Calculations with PBEsol in GPAW supply the maximum shift of a host atom, gap between filled and empty levels, defect formation energy and outward shift of the neighbours of 6 point defects in crystals that contain silicon, and the table collects the results.

\begin{tabular}{lrrrrrr}
\hline
crystal & crystal structure & defect & max. shift of a host atom (Å) & gap between filled and empty levels (eV) & defect formation energy (eV) & mean outward shift of neighbours (Å) \\
\hline
SiGe & Imm2 & Si-on-Ge antisite (next to 3 Ge and 1 Si), cell of 32 atoms & 0.036 & 0.386 & 0.06 & -0.035 \\
Si9Ge & R3m & Ge-on-Si antisite (site 3 of 9), cell of 30 atoms & 0.040 & 0.423 & 0.06 & 0.038 \\
Si3Ge5 & Cm & Ge-on-Si antisite (site 2 of 3), cell of 32 atoms & 0.041 & 0.466 & -0.04 & 0.040 \\
SiC & wurtzite & Si-on-C antisite, −0.75\% biaxial strain in the (0001) plane, cell of 36 atoms & 0.279 & 1.287 & 5.01 & 0.256 \\
Si2Ge & I-4m2 & Si vacancy (next to 4 Si), cell of 29 atoms & 0.410 & 0.000 & 3.52 & -0.400 \\
SiGe2 & F222 & Ge vacancy (next to 4 Si), −1\% biaxial strain in the (110) plane, cell of 29 atoms & 0.506 & 0.000 & 3.09 & -0.459 \\
\hline
\end{tabular}

The table suggests that the outward shift of the neighbours follows the gap between filled and empty levels in the same direction, so that a larger gap between filled and empty levels generally goes along with a larger outward shift of the neighbours.

All defects are taken to be neutral, and the energies are given for atoms exchanged with the pure elements.